**Crystals that contain barium: minimum direct gaps**

Unnamed-code calculations with r2SCAN gave the minimum direct gaps of the 8 crystals that contain barium in the table. Unlike the other columns, the mean atomic mass is fixed by the formula alone.

| crystal | minimum direct gap (eV) | mean atomic mass (u) |
|---|---|---|
| BaZr2PbO6 (Cm) | 4.34 | 62.30 |
| Ba2Sn3O8 (C2/m) | 3.38 | 58.37 |
| Ba2TaBiO6 (Fm-3m) | 3.01 | 76.06 |
| BaAg2O2 (I4_1/amd) | 2.17 | 77.01 |
| BaCa3Nb2Al2O12 (I4mm) | 1.35 | 34.47 |
| BaSb (P-6m2) | 1.07 | 129.55 |
| BaSr3Nb2Al2O12 (I4mm) | 0.82 | 41.60 |
| BaSr2Sn3O6 (C2) | 0.39 | 63.72 |

Of all entries, BaZr2PbO6 reaches the largest minimum direct gap, 4.34 eV, while BaSr2Sn3O6 has the smallest minimum direct gap, 0.39 eV. The table shows no clear relation between minimum direct gap and mean atomic mass.

Calculations of this kind do not show whether all of these crystals can be made. Some exist only on paper.